**Computed values for crystals of two elements: volume per atom and density**

Using VASP with PBE, the volume per atom and density were calculated for 13 crystals of two elements, and the results are gathered in the table. The mean atomic mass in the table requires no calculation, since it follows from the formula.

```
crystal,structure,volume per atom (Å³),mean atomic mass (u),density (g/cm³)
Be2B3,R-3c,7.20,10,2.33
Ti2B3,P-6m2,10.35,26,4.11
TiO,P4/mmm,16.68,32,3.18
ZnS7,Fm-3m,16.65,36,3.61
RuSi3,Cmmm,14.34,46,5.37
SbSe5,Cmmm,32.83,86,4.36
NaHf,P4/mmm,25.36,101,6.60
In4Ru,F-43m,26.11,112,7.13
MoSn3,P6_3/mmc,22.29,113,8.42
Cd2Te,CdI2 type,28.58,117,6.83
CsLa3,P6_3/mcm,41.15,137,5.54
Ho4Ti,P-62m,35.87,142,6.55
WSn,NiAs type,22.15,151,11.34
```

There is a general trend for the density to be higher where the mean atomic mass is higher. Not every crystal follows this pattern. Compare CsLa3 and In4Ru, whose mean atomic mass values are 137 u and 112 u, respectively. Although the mean atomic mass of CsLa3 is higher, its density (5.54 g/cm³) is lower than that of In4Ru (7.13 g/cm³). Comparing CsLa3 with In4Ru, the first has the heavier atoms and yet the lower density. This is entirely down to the larger volume per atom, 41.15 Å³ against 26.11 Å³, since density is mean atomic mass over volume per atom. At one end of the range sits WSn, with a density of 11.34 g/cm³. At the other end is Be2B3, with 2.33 g/cm³.